We calculated the maximum shift of a host atom and maximum gap near the Fermi level of 7 point defects in crystals that contain tellurium. The method was rev-vdW-DF2, and the program was VASP.

| crystal | crystal structure | defect | max. shift of a host atom (Å) | max. gap near the Fermi level (eV) |
|---|---|---|---|---|
| Sc2Ge2Te5 | P-3m1 | Ge-on-Sc antisite, cell of 36 atoms | 0.280 | 0.674 |
| Mo2Te3Se | P3m1 | Te interstitial, cell of 25 atoms | 2.950 | 0.429 |
| MoTe2 | P6_3/mmc | Mo-on-Te antisite, cell of 24 atoms | 0.157 | 0.294 |
| BiSb3Te3Se3 | R3m | Sb vacancy (site 3 of 3), cell of 29 atoms | 0.214 | 0.290 |
| GeBiSb3Te7 | P3m1 | Te vacancy (site 4 of 7), cell of 35 atoms | 0.411 | 0.289 |
| Ge2As2Te5 | P-3m1 | Ge-on-As antisite, cell of 36 atoms | 0.133 | 0.229 |
| GeBi3SbTe7 | P3m1 | Te interstitial, cell of 37 atoms | 1.115 | 0.205 |

The maximum shift of a host atom of the Te interstitial in Mo2Te3Se is the largest in this set, at 2.950 Å. At the other end, the Ge-on-As antisite in Ge2As2Te5 has a maximum shift of a host atom of 0.133 Å. No clear trend links the maximum shift of a host atom to the maximum gap near the Fermi level here.